Table of minimum direct gap and ionisation energy, films that contain nitrogen

We calculated minimum direct gap and ionisation energy for 18 films that contain nitrogen. The runs used SCAN in VASP. Results are in the table. The crystal structures were relaxed beforehand with PBE.

```json
[
  {"crystal": "BN(11-20)", "crystal structure": "wurtzite", "film": "10.2 Å", "minimum direct gap (eV)": 4.84, "ionisation energy (eV)": 7.0},
  {"crystal": "Si2N2O(010)", "crystal structure": "Cmc2_1", "film": "11.1 Å", "minimum direct gap (eV)": 3.61, "ionisation energy (eV)": 6.9},
  {"crystal": "Ge3N4(0001)", "crystal structure": "P6_3/m", "film": "7.8 Å", "minimum direct gap (eV)": 0.91, "ionisation energy (eV)": 6.2},
  {"crystal": "Al2PN(11-20)", "crystal structure": "P3m1", "film": "3.5 Å", "minimum direct gap (eV)": 3.06, "ionisation energy (eV)": 6.0},
  {"crystal": "GaN(10-10)", "crystal structure": "wurtzite", "film": "11.2 Å", "minimum direct gap (eV)": 1.73, "ionisation energy (eV)": 5.9},
  {"crystal": "MgSiN2(010)", "crystal structure": "Pna2_1", "film": "16.2 Å", "minimum direct gap (eV)": 3.66, "ionisation energy (eV)": 5.7},
  {"crystal": "AlB2N3(100)", "crystal structure": "I-4m2", "film": "8.2 Å", "minimum direct gap (eV)": 1.87, "ionisation energy (eV)": 5.7},
  {"crystal": "AlN(11-20)", "crystal structure": "wurtzite", "film": "4.7 Å", "minimum direct gap (eV)": 2.44, "ionisation energy (eV)": 5.6},
  {"crystal": "CdSiN2(11-20)", "crystal structure": "R3m", "film": "9.5 Å", "minimum direct gap (eV)": 0.52, "ionisation energy (eV)": 5.2},
  {"crystal": "YSc3Al2In3N9(010)", "crystal structure": "–", "film": "7 Å, Al at the surface", "minimum direct gap (eV)": 1.24, "ionisation energy (eV)": 4.9},
  {"crystal": "YSc3Ga2In3N9(010)", "crystal structure": "–", "film": "7 Å, Ga at the surface", "minimum direct gap (eV)": 0.71, "ionisation energy (eV)": 4.8},
  {"crystal": "ScGaN2(11-20)", "crystal structure": "P3m1", "film": "5.1 Å", "minimum direct gap (eV)": 1.83, "ionisation energy (eV)": 4.6},
  {"crystal": "MgAl2N2(11-20)", "crystal structure": "R-3m", "film": "9.1 Å", "minimum direct gap (eV)": 1.21, "ionisation energy (eV)": 4.1},
  {"crystal": "Sc3InN4(010)", "crystal structure": "P2_1/m", "film": "8.1 Å", "minimum direct gap (eV)": 0.93, "ionisation energy (eV)": 3.9},
  {"crystal": "ScAlN2(11-20)", "crystal structure": "R-3m", "film": "4.6 Å", "minimum direct gap (eV)": 0.51, "ionisation energy (eV)": 3.7},
  {"crystal": "Sc3AlN4(11-20)", "crystal structure": "R-3m", "film": "4.7 Å", "minimum direct gap (eV)": 0.30, "ionisation energy (eV)": 3.5},
  {"crystal": "La2YSc3In3N9(010)", "crystal structure": "–", "film": "7 Å, La at the surface", "minimum direct gap (eV)": 1.82, "ionisation energy (eV)": 3.5},
  {"crystal": "YN(110)", "crystal structure": "rock salt", "film": "8.7 Å", "minimum direct gap (eV)": 0.29, "ionisation energy (eV)": 2.7}
]
```

BN(11-20) has the largest minimum direct gap in the table, at 4.84 eV. YN(110) has the smallest, at 0.29 eV. The trend is positive. Crystals whose minimum direct gap is larger usually show a higher ionisation energy.

The trend fails for La2YSc3In3N9(010) and CdSiN2(11-20). Of the two, La2YSc3In3N9(010) has the larger minimum direct gap, at 1.82 eV against 0.52 eV. Yet its ionisation energy of 3.5 eV is lower than the 5.2 eV of CdSiN2(11-20). Grouped by whether they contain scandium: mean minimum direct gap is 1.05 eV for the 7 that do and 2.19 eV for those that do not.